Minimum optical phonon frequency and shear modulus in a set of crystals that contain cobalt

Listed below are 8 crystals that contain cobalt together with their minimum optical phonon frequency and shear modulus, each obtained from a MACE-MPA-0 calculation in MACE.

```
crystal,structure,min. optical phonon at Γ (cm⁻¹),shear modulus (GPa)
Co4Ag5Sn3,P3m1,33,18
CoAgSn2,Pmn2_1,44,19
TaCo4Mo,F-43m,54,74
Co2Ni2Cu,R-3m,84,93
Fe4Co3Pd,P4/mmm,87,74
TaCo2Ag,P4/mmm,106,81
GaCo4Ni3,P4/mmm,124,85
FeCo2SnC,P4/mmm,130,94
```

- Crystals with a higher minimum optical phonon frequency tend, on the whole, to have a higher shear modulus as well.
- TaCo2Ag and Co2Ni2Cu illustrate an exception: the minimum optical phonon frequency of TaCo2Ag (106 cm⁻¹) is higher than that of Co2Ni2Cu (84 cm⁻¹), but the shear modulus of TaCo2Ag (81 GPa) is lower than that of Co2Ni2Cu (93 GPa).
- Among the crystals that contain silver, 3 in all, the mean minimum optical phonon frequency comes to 61 cm⁻¹, whereas the other entries give a mean of 96 cm⁻¹.